## The change in volume per atom, maximum gap near the Fermi level and distance to the site's neighbours of tin-doped crystals

I ran PBEsol calculations in VASP 6.6.1 for 7 tin-doped crystals, and the table collects the resulting change in volume per atom, maximum gap near the Fermi level and distance to the site's neighbours.

```
crystal    crystal structure                                                               defect  change in volume (%)  max. gap near the Fermi level (eV)  mean distance to neighbours (Å)
ScGaIn2O6                 R3                                           Sn-doped, cell of 40 atoms                   2.4                                 2.2                            2.090
AlGa3Sb4                Pmm2                                           Sn-doped, cell of 32 atoms                   0.0                                 0.3                            2.618
ZrC                   P6_3mc                                           Sn-doped, cell of 36 atoms                   0.2                                 0.6                            2.206
HfTiO4                I4_1md                                           Sn-doped, cell of 36 atoms                   1.4                                 2.4                            2.064
Al2GaP3                 C222                                           Sn-doped, cell of 24 atoms                   1.8                                 1.4                            2.536
AlAs                  Cmc2_1  Sn-doped, −1% biaxial strain in the (10-10) plane, cell of 32 atoms                   1.3                                 1.0                            2.658
BaMg2Bi2               P-3m1                                           Sn-doped, cell of 30 atoms                  -0.3                                 0.5                            2.884
```

Of all the crystals in the table, Sn-doped HfTiO4 has the largest maximum gap near the Fermi level, 2.4 eV. The smallest maximum gap near the Fermi level, 0.3 eV, belongs to Sn-doped AlGa3Sb4. The change in volume per atom and the maximum gap near the Fermi level largely move in step: the larger the one, the larger the other, as a rule. The rule does not hold for Sn-doped ScGaIn2O6 compared with Sn-doped HfTiO4. Its change in volume per atom is larger (2.4 % versus 1.4 %), but its maximum gap near the Fermi level is smaller (2.2 eV versus 2.4 eV).